# Crystals that contain oxygen, computed band gap, maximum zone-centre phonon frequency without LO shift and minimum optical phonon frequency

The table holds calculated band gap, maximum zone-centre phonon frequency without LO shift and minimum optical phonon frequency of 7 crystals that contain oxygen. Method: PBE+U+D3(BJ). Program: the unnamed code. Unlike the other values, the mean atomic mass is fixed by the formula.

| crystal | structure | band gap (eV) | max. phonon at Γ, no LO shift (cm⁻¹) | mean atomic mass (u) | min. optical phonon at Γ (cm⁻¹) |
|---|---|---|---|---|---|
| WMoO4 | P-6m2 | 0.000 | 729.1 | 57 | 23.9 |
| AlInCu2O4 | P-3m1 | 1.485 | 723.9 | 42 | 39.2 |
| ScInCu2O4 | P-3m1 | 1.592 | 703.2 | 44 | 35.1 |
| GaInCu2O4 | P-3m1 | 1.136 | 702.6 | 47 | 34.2 |
| Cu3AgO2 | R-3m | 0.238 | 602.3 | 55 | 61.6 |
| AgAu3O2 | R-3m | 0.834 | 550.3 | 122 | 57.1 |
| Na3AgO2 | R-3m | 1.364 | 491.1 | 35 | −81.8 |

The band gap is largest for ScInCu2O4 (1.592 eV) and smallest for WMoO4 (0.000 eV). Sorted by mean atomic mass, the crystals show a mostly falling band gap. A crystal with a higher mean atomic mass usually has a smaller band gap. Compare ScInCu2O4 and Na3AgO2. For ScInCu2O4, the mean atomic mass is 44 u, for Na3AgO2 it is 35 u. So the mean atomic mass of ScInCu2O4 is higher. But the band gap of ScInCu2O4, 1.592 eV, is larger than that of Na3AgO2, 1.364 eV. The table gives the phonon frequencies. Imaginary frequencies are written as negative numbers. Where one occurs, the structure is not stable as given. The calculations say nothing about whether each crystal can be made. Some of them exist only on paper.